## Crystals of space group Pmm2 and their computed refractive index, band gap and formation energy

The table lists refractive index, band gap and formation energy for 13 crystals of space group Pmm2. All values were calculated with PBEsol in VASP. Calculations with PBEsol usually underestimate band gaps compared with measurement.

```
crystal	long-wavelength refractive index	band gap (eV)	formation energy (eV/atom)
ScCuSeS	2.984	1.1	-1.05
Al8As7P	3.071	1.3	-0.45
Al5GaAs6	3.192	1.3	-0.41
ZrTiSn2O6	2.609	1.4	-2.45
Sc2GaInN4	3.049	1.6	-0.99
Li2CdSiO4	2.020	1.6	-1.99
Mg3ZnO4	1.843	1.8	-2.43
Ba2TaBiO6	2.200	1.8	-2.53
NaLiAg2Cl4	1.965	1.9	-1.12
ZrTiPb2O6	2.557	2.3	-2.48
HfTiPb2O6	2.565	2.3	-2.53
Ca2ScNbO6	2.154	2.4	-3.12
NaZn2TlF6	1.687	3.7	-2.27
```

The refractive index ranges from 1.687 for NaZn2TlF6 to 3.192 for Al5GaAs6. The band gap and the refractive index tend to move in opposite directions. The tendency does not hold for HfTiPb2O6 and Li2CdSiO4. HfTiPb2O6 has a larger band gap (2.3 eV vs. 1.6 eV). Its refractive index is nonetheless higher (2.565 vs. 2.020). ZrTiPb2O6 and Mg3ZnO4 are another exception. ZrTiPb2O6 has the larger band gap, at 2.3 eV against 1.8 eV. Yet its refractive index is higher, at 2.557 against 1.843.